# Calculated lattice parameter b, band gap and volume per atom of crystals of space group I2_12_12_1 that contain sulfur

We begin with a table of 16 crystals of space group I2_12_12_1 that contain sulfur and their lattice parameter b, band gap and volume per atom. The values come from calculations with PBE, carried out in VASP 6.6.1. The column with the mean atomic mass is not calculated. Its values follow from the formula of each crystal.

```
crystal  mean atomic mass (u)  b (Å)  band gap (eV)  volume per atom (Å³)
GaCuSeS                 61.08   5.54          0.342                20.872
LiGaSeS                 46.92   5.83          2.458                22.157
AlAgSeS                 61.47   5.96          1.465                23.347
GaCuTeS                 73.23   5.77          0.205                23.500
GaAuSeS                 94.43   5.86          0.000                23.535
InCuSeS                 72.35   5.72          0.000                23.596
GaAgSeS                 72.16   5.99          0.599                23.828
ZnCdSeS                 72.21   5.85          1.013                24.668
HfSnS4                  70.91   7.16          0.518                25.291
SiSeS                   46.37   5.93          2.513                25.292
InCuTeS                 84.51   5.95          0.000                26.314
InAuSeS                105.71   5.98          0.000                26.597
GeSeS                   61.22   6.06          1.848                27.520
SiTeS                   62.58   6.45          1.169                29.511
SnSeS                   76.58   6.35          1.572                32.748
ZrSeS                   67.42   6.32          1.750                35.052
```

The volume per atom ranges from 20.872 Å³ for GaCuSeS to 35.052 Å³ for ZrSeS. There is a tendency in the table for the volume per atom to be larger where the lattice parameter b is larger.

An exception is AlAgSeS. Its lattice parameter b (5.96 Å) is larger than that of ZnCdSeS (5.85 Å), while its volume per atom (23.347 Å³) is smaller than that of ZnCdSeS (24.668 Å³). On average, the volume per atom is 22.778 Å³ for the 5 crystals that contain gallium and 27.267 Å³ for the rest.